Point defects in crystals that contain silicon: density of states near the Fermi level, distance to the site's neighbours and change in volume per atom

For 10 point defects in crystals that contain silicon, the density of states near the Fermi level, distance to the site's neighbours and change in volume per atom were calculated with PBEsol using the unnamed plane-wave code. The results are given below.

| crystal | crystal structure | defect | DOS within 0.4 eV of the Fermi level (states/eV per atom) | mean distance to neighbours (Å) | change in volume (%) |
|---|---|---|---|---|---|
| Si3C | Imm2 | B-doped, cell of 32 atoms | 0.15 | 1.78 | -2.76 |
| Si5Ge5Pb2 | P3m1 | Bi-doped, cell of 36 atoms | 0.17 | 2.62 | 0.58 |
| Ni3IrSi4 | Pm | 6.25% Al | 0.28 | 2.51 | 0.33 |
| BaSi2 | CdI2 type | 16.7% Na | 0.32 | 3.21 | -0.72 |
| NbSiC2 | P3m1 | N-doped, cell of 36 atoms | 0.41 | 2.01 | -0.53 |
| TiVSi4 | Amm2 | Zr-doped, cell of 36 atoms | 0.49 | 2.69 | 1.65 |
| Ta2Si | I4/mcm | 6.25% As | 0.60 | 2.63 | 0.24 |
| W2Mo3Si3 | Ibam | 8.33% Bi | 0.61 | 2.71 | 3.08 |
| Ti3Ta2Si3 | Ama2 | Sb-doped, cell of 32 atoms | 0.76 | 2.83 | 1.79 |
| Fe11Si5 | Pm-3m | Sb-doped, cell of 32 atoms | 0.81 | 2.50 | 2.69 |

The change in volume per atom ranges from -2.76 % for B-doped Si3C to 3.08 % for W2Mo3Si3 with 8.33% Bi. As a rule, though with exceptions, the crystals with a higher density of states near the Fermi level also have a larger change in volume per atom. N-doped NbSiC2 and Bi-doped Si5Ge5Pb2 run against this tendency: N-doped NbSiC2 has the higher density of states near the Fermi level (0.41 states/eV per atom against 0.17 states/eV per atom), yet its change in volume per atom is smaller (-0.53 % against 0.58 %).